Each row is one of 13 crystals of space group Immm that contain nitrogen, and the columns give the lattice parameter b, maximum zone-centre phonon frequency without LO shift and lattice parameter a. The numbers are calculated, using r2SCAN as implemented in VASP 6.6.1.

| crystal | b (Å) | max. phonon at Γ, no LO shift (cm⁻¹) | a (Å) |
|---|---|---|---|
| ScAl2N3 | 4.30 | 688 | 2.96 |
| Al2GaN3 | 4.10 | 674 | 2.90 |
| YAl2N3 | 4.59 | 671 | 3.02 |
| Y2Ga3N5 | 4.68 | 667 | 3.17 |
| Y2Sc3N5 | 4.69 | 641 | 3.30 |
| Sc2AlN3 | 4.45 | 639 | 3.07 |
| Sc3In2N5 | 4.58 | 618 | 3.25 |
| YGa2N3 | 4.68 | 613 | 3.12 |
| Sc2GaN3 | 4.49 | 608 | 3.12 |
| LuSc2N3 | 4.60 | 567 | 3.25 |
| YSc2N3 | 4.67 | 556 | 3.28 |
| Y2ScN3 | 4.79 | 537 | 3.37 |
| ScIn2N3 | 4.65 | 534 | 3.27 |

If you sort by lattice parameter a, the maximum zone-centre phonon frequency without LO shift tends to drop as you go along. It is a tendency, not a strict rule. Not every pair fits. For Y2Sc3N5 the lattice parameter a is 3.30 Å and for Sc2GaN3 it is 3.12 Å, so Y2Sc3N5 is ahead there. Its maximum zone-centre phonon frequency without LO shift, however, is higher: 641 cm⁻¹ for Y2Sc3N5, 608 cm⁻¹ for Sc2GaN3. Group the crystals into those that contain aluminium, 4 of them, and the others. The mean maximum zone-centre phonon frequency without LO shift is 668 cm⁻¹ for the first group and 593 cm⁻¹ for the second.